Calculated maximum zone-centre phonon frequency without LO shift, effective electron mass and minimum direct gap of crystals of four elements

The table lists the calculated maximum zone-centre phonon frequency without LO shift, effective electron mass and minimum direct gap of 8 crystals of four elements, obtained with PBE in Quantum ESPRESSO 7.5.

| crystal | max. phonon at Γ, no LO shift (cm⁻¹) | electron mass (mₑ) | minimum direct gap (eV) |
|---|---|---|---|
| HfMoPbO6 (F-43m) | 883.8 | 0.50 | 1.383 |
| YScAlN3 (P3m1) | 649.0 | 0.29 | 1.536 |
| YAlIn2N4 (Cm) | 619.9 | 0.14 | 0.971 |
| CaLiInF6 (P-31c) | 498.7 | 0.68 | 5.533 |
| RbMgScN2 (P-4m2) | 486.1 | 0.38 | 2.159 |
| LiYSO (P3m1) | 481.4 | 0.82 | 2.636 |
| AlGaSbP (R3m) | 363.7 | 0.14 | 0.285 |
| RbCaIBr2 (Pmma) | 193.3 | 0.35 | 3.537 |

A larger effective electron mass tends to go with a larger minimum direct gap. HfMoPbO6 departs from this: its effective electron mass is larger than that of RbCaIBr2 (0.50 mₑ against 0.35 mₑ), yet its minimum direct gap is smaller (1.383 eV against 3.537 eV). For the 3 crystals that contain aluminium, the mean minimum direct gap is 0.931 eV, against 3.050 eV for the others. The minimum direct gap ranges from 0.285 eV for AlGaSbP to 5.533 eV for CaLiInF6.